## The density and volume per atom of crystals of space group P4/mmm that contain oxygen

For 13 crystals of space group P4/mmm that contain oxygen, the following table gives the density and volume per atom as calculated with PBE in the unnamed plane-wave code. The mean atomic mass is given by the formula and is not a calculated result.

| crystal | mean atomic mass (u) | density (g/cm³) | volume per atom (Å³) |
|---|---|---|---|
| MgBe2SO2 | 17.73 | 2.253 | 13.1 |
| Li2TiO2 | 18.75 | 2.272 | 13.7 |
| SrAlO4 | 29.77 | 3.787 | 13.1 |
| Ga3O2 | 48.23 | 3.849 | 20.8 |
| Ga2Cd3O | 82.11 | 3.853 | 35.4 |
| Sr2CuSO2 | 50.47 | 4.799 | 17.5 |
| LaTaO | 111.95 | 6.542 | 28.4 |
| CaHfO | 78.19 | 7.165 | 18.1 |
| CdSnO2 | 65.78 | 7.451 | 14.7 |
| ZnCd5O6 | 60.29 | 7.665 | 13.1 |
| NaTaO | 73.31 | 8.442 | 14.4 |
| LiHfO2 | 54.36 | 8.743 | 10.3 |
| Bi3O | 160.73 | 9.604 | 27.8 |

The volume per atom ranges from 10.3 Å³ for LiHfO2 to 35.4 Å³ for Ga2Cd3O. The table shows a general tendency for the volume per atom to increase along with the mean atomic mass, although not in every case. An exception is NaTaO: its mean atomic mass of 73.31 u is higher than that of Ga3O2 (48.23 u), while its volume per atom of 14.4 Å³ is smaller than that of Ga3O2 (20.8 Å³).